## Mean nearest-neighbour distance and ionisation energy for a set of sheets that contain sulfur

For 10 sheets that contain sulfur, the mean nearest-neighbour distance and ionisation energy were calculated with PBEsol using Quantum ESPRESSO. The values are given below.

| crystal | mean nearest-neighbour distance (Å) | ionisation energy (eV) |
|---|---|---|
| Cu2TeS4 | 2.36 | 5.392 |
| GaInSeS | 2.49 | 5.855 |
| Sc2Ge2S5 | 2.57 | 5.944 |
| Zr3SeS5 | 2.56 | 6.213 |
| Sc2Pb2S5 | 2.68 | 6.153 |
| Sc2Sn2S5 | 2.66 | 5.573 |
| Sb2S2O | 2.29 | 5.319 |
| Pt2SnSe4S2 | 2.45 | 5.960 |
| Zr4TeSe3S4 | 2.59 | 5.531 |
| PbS | 2.66 | 4.425 |

When ionisation energy is compared with mean nearest-neighbour distance, no clear pattern is found for these crystals. Of all entries, Zr3SeS5 has the highest ionisation energy, at 6.213 eV, while PbS has the lowest ionisation energy, at 4.425 eV.